The distance to the site's neighbours and change in volume per atom given here for 16 point defects in crystals that contain silicon came from r2SCAN calculations run in VASP 6.6.1.

| crystal | crystal structure | defect | mean distance to neighbours (Å) | change in volume (%) |
|---|---|---|---|---|
| Si7SnC8 | P3m1 | 14.3% In | 2.18 | 6.100 |
| LaTi3Si4 | Pm | 12.5% Sb | 2.86 | 2.523 |
| Al2SiO5 | Pnma | Zn-doped, cell of 32 atoms | 2.03 | 2.160 |
| GeSiC2 | P-4m2 | Sb-doped, cell of 32 atoms | 2.09 | 1.872 |
| NbSiC2 | P3m1 | Y-doped, cell of 36 atoms | 2.36 | 1.707 |
| ZrSiC2 | R3m | Ga-doped, cell of 28 atoms | 2.15 | 1.242 |
| In2SiGeO7 | Cm | N-doped, cell of 33 atoms | 1.82 | 0.837 |
| Ta2Si | I4/mcm | Sc-doped, cell of 24 atoms | 3.03 | 0.744 |
| Si2GeSn | R3m | Al-doped, cell of 28 atoms | 2.55 | 0.542 |
| Mo3Si | Pm-3n | As-doped, cell of 32 atoms | 2.76 | 0.393 |
| Zn3Si2GeN6 | P31m | Al-doped, cell of 36 atoms | 1.92 | 0.309 |
| CaAlSi | P-6m2 | Ge-doped, cell of 24 atoms | 2.44 | 0.269 |
| NbSi2 | P6_222 | 11.1% Ta | 2.71 | -0.090 |
| KAlSiO4 | P31c | 25% Ba | 2.95 | -0.203 |
| TiSi | Cmmm | Ni-doped, cell of 32 atoms | 2.70 | -1.116 |
| CdSiTeC | R3m | Al-doped, cell of 28 atoms | 2.00 | -2.386 |

The largest distance to the site's neighbours in the table belonged to Sc-doped Ta2Si (3.03 Å), the smallest to N-doped In2SiGeO7 (1.82 Å). In this set, the distance to the site's neighbours did not follow the change in volume per atom in any clear way. Averaged over the 4 crystals that contain germanium, the distance to the site's neighbours was 2.09 Å. For the remaining crystals the mean was 2.51 Å.